Crystals of space group F-43m that contain oxygen: minimum optical phonon frequency, formation energy, lattice parameter a and net spin moment per atom

This data set contains 6 crystals of space group F-43m that contain oxygen. For each, the unnamed code with PBEsol provides the calculated minimum optical phonon frequency, formation energy, lattice parameter a and net spin moment per atom.

```
crystal,min. optical phonon at Γ (cm⁻¹),formation energy (eV/atom),a (Å),net moment per atom (μB)
BaCaGaRuO6,-173,-2.031,7.817,0.29
BaCaInRuO6,-197,-1.922,8.076,0.30
TiNi4PbO8,106,-1.216,8.466,0.55
TiNi4SnO8,141,-1.354,8.379,0.57
TiNi4SiO8,151,-1.610,8.147,0.57
TiNi4GeO8,158,-1.404,8.233,0.57
```

TiNi4PbO8 has the largest lattice parameter a in the table, at 8.466 Å, and BaCaGaRuO6 has the smallest, at 7.817 Å. The lattice parameter a and the formation energy put the crystals in identical order, with no exception.

The phonon table lists imaginary frequencies as negative numbers. Any such entry means the structure is unstable in the form given.